Computed formation energy, density of states near the Fermi level and mean nearest-neighbour distance of selected crystals that contain tungsten

For 10 crystals that contain tungsten, the formation energy, density of states near the Fermi level and mean nearest-neighbour distance were calculated with AM05 using VASP. The results are given in the table. Values of the mean atomic mass were obtained from the formula, not from the calculations.

```
crystal           formation energy (eV/atom)  DOS within 0.2 eV of the Fermi level (states/eV per atom)  mean atomic mass (u)  mean nearest-neighbour distance (Å)
TaCr2WP4 (Amm2)                       -0.628                                                      0.450                    74                                 2.36
HfW2C3 (P-3m1)                        -0.239                                                      0.440                    97                                 2.19
TaWMo2P4 (Amm2)                       -0.753                                                      0.381                    85                                 2.44
W3Si5Ge (Cm)                          -0.416                                                      0.100                    85                                 2.60
HfTiWSi6 (P2)                         -0.609                                                      0.253                    64                                 2.54
W5Mo3 (R32)                            0.089                                                      0.467                   151                                 2.58
Al5CoW2 (P4/mmm)                      -0.084                                                      0.437                    70                                 2.64
Ta2WCN2 (Pm)                          -0.692                                                      0.148                    98                                 2.07
WMo (CsCl type)                       -0.014                                                      0.537                   140                                 2.72
TaWMo (P3m1)                          -0.099                                                      0.457                   154                                 2.74
```

A larger mean nearest-neighbour distance is mostly accompanied by a higher formation energy in this table. TaWMo and W5Mo3 do not follow this trend. TaWMo has the larger mean nearest-neighbour distance (2.74 Å against 2.58 Å), but its formation energy is lower (-0.099 eV/atom against 0.089 eV/atom).

TaWMo2P4 and HfW2C3 also depart from the trend. TaWMo2P4 has the larger mean nearest-neighbour distance (2.44 Å against 2.19 Å) but the lower formation energy (-0.753 eV/atom against -0.239 eV/atom). The mean nearest-neighbour distance ranges from 2.07 Å for Ta2WCN2 to 2.74 Å for TaWMo.